## Calculated elastic constant C11, elastic constant C13 and elastic constant C33 for crystals of three elements

This table lists the elastic constant C11, elastic constant C13 and elastic constant C33 of 9 crystals of three elements, as calculated with RPBE in GPAW 26.7.0.

```
crystal          C11 (GPa)  C13 (GPa)  C33 (GPa)
GaAlSb2 (P-4m2)       86.5       30.0       71.2
SiGeSn2 (P-4m2)       91.5       30.8       77.1
Al2SbAs (P-4m2)      103.8       37.9       85.2
Al2InAs3 (P3m1)      106.6       27.8      116.0
GaAlAs2 (P-4m2)      119.4       42.0       96.9
Al2GaAs3 (P3m1)      120.8       28.5      127.5
Al3As2P (P3m1)       131.1       32.9      139.5
Al2AsP (R3m)         135.4       34.3      144.1
NbVC2 (P4/mmm)       542.5      115.8      621.7
```

The table shows a tendency for a higher elastic constant C33 to go along with a higher elastic constant C11. One exception is Al2InAs3: its elastic constant C33 is higher than that of GaAlAs2 (116.0 GPa against 96.9 GPa), yet its elastic constant C11 is lower (106.6 GPa against 119.4 GPa). The highest elastic constant C11 in the table belongs to NbVC2 (542.5 GPa), the lowest to GaAlSb2 (86.5 GPa).